### Minimum direct gaps of crystals that contain zinc: calculated values

The table lists the minimum direct gaps of 10 crystals that contain zinc, as calculated at the PBE level with SIESTA. The geometries used were obtained from a preceding relaxation with PBEsol. The column for the mean atomic mass is given by the formula and does not depend on the calculations.

```
crystal,structure,mean atomic mass (u),minimum direct gap (eV)
MgSc4ZnSe8,F-43m,64,0.57
Zn5CdTe5Se,P3m1,96,0.65
Zn2Al2CdO6,R3m,36,0.69
Li2TiZnH8,P-1,11,1.28
MgZn3O4,P3m1,36,1.39
Zn3AlInO6,R3m,39,1.56
LiNbZnO4,P4_122,33,3.05
ZnAl4CdO8,F-43m,30,3.34
ZnCO3,R-3c,25,4.92
Mg3ZnF8,Cmmm,24,6.14
```

- Where the minimum direct gap is larger, the mean atomic mass is mostly lower.
- LiNbZnO4 goes against this: its minimum direct gap is larger than that of Li2TiZnH8 (3.05 eV against 1.28 eV), yet its mean atomic mass is higher (33 u against 11 u).
- The minimum direct gap ranges from 0.57 eV for MgSc4ZnSe8 to 6.14 eV for Mg3ZnF8.

No conclusion on whether each of these crystals can be made is drawn from calculations of this kind. Some exist only on paper.